For 6 crystals with the zinc-blende structure, the table reports cohesive energies as obtained from calculations with Hartree-Fock. These calculations were carried out in VASP 6.6.1. The atomic positions and cell shapes had been optimised with HSE06 in advance. The mean atomic mass is included for reference. It is obtained from the formula rather than computed.

| crystal | mean atomic mass (u) | cohesive energy (eV/atom) |
|---|---|---|
| GaSb | 96 | 1.4 |
| CdSe | 96 | 1.6 |
| CdS | 72 | 1.8 |
| GaP | 50 | 2.0 |
| MgSe | 52 | 2.6 |
| MgS | 28 | 2.9 |

The data show a tendency for the cohesive energy and the mean atomic mass to move in opposite directions. A crystal with a higher cohesive energy mostly has a lower mean atomic mass. One exception concerns MgSe and GaP. Of the two, MgSe has the higher cohesive energy, at 2.6 eV/atom compared with 2.0 eV/atom. Its mean atomic mass of 52 u is nevertheless higher than the 50 u found for GaP. Of the crystals listed, MgS has the highest cohesive energy, at 2.9 eV/atom. The lowest cohesive energy belongs to GaSb, at 1.4 eV/atom.